## Crystals that contain aluminium compared by volume per atom, density and formation energy

The table lists the volume per atom, density and formation energy of 13 crystals that contain aluminium, calculated with SevenNet-l3i5 in SevenNet.

| crystal | structure | volume per atom (Å³) | density (g/cm³) | formation energy (eV/atom) |
|---|---|---|---|---|
| GaAlAs2 | Pm | 23.7 | 4.312 | -0.417 |
| AlMo3 | Fm-3m | 15.5 | 8.430 | -0.090 |
| Sc2Al2InN5 | C2/m | 10.7 | 5.102 | -1.104 |
| LuAl2BiO6 | P4/mmm | 10.4 | 8.510 | -2.569 |
| Al2Ru | Fddd | 14.1 | 6.102 | -0.738 |
| Al4GaIn3O12 | R3 | 10.3 | 5.755 | -2.263 |
| Al2Sb4As3P3 | P3m1 | 29.9 | 3.980 | -0.069 |
| Y2AlIn2N5 | Imm2 | 13.0 | 6.449 | -0.710 |
| AlGa5N6 | P3m1 | 11.5 | 5.512 | -0.663 |
| Al2CuIr | Cmme | 13.6 | 9.468 | -0.681 |
| AlGa2InAsP3 | Cm | 22.7 | 4.100 | -0.392 |
| AlRh3 | P6_3/mmc | 14.1 | 9.852 | -0.496 |
| TiAlNi | Amm2 | 14.0 | 5.290 | -0.511 |

The formation energy ranges from -2.569 eV/atom for LuAl2BiO6 to -0.069 eV/atom for Al2Sb4As3P3. As a rule, a higher formation energy goes with a larger volume per atom in this table. Compare AlGa5N6 and Al2Ru: the formation energy is -0.663 eV/atom against -0.738 eV/atom, the volume per atom 11.5 Å³ against 14.1 Å³, so AlGa5N6 combines a higher formation energy with a volume per atom that is smaller. Mean formation energy: -0.293 eV/atom for the 3 crystals that contain arsenic, -0.983 eV/atom for the rest.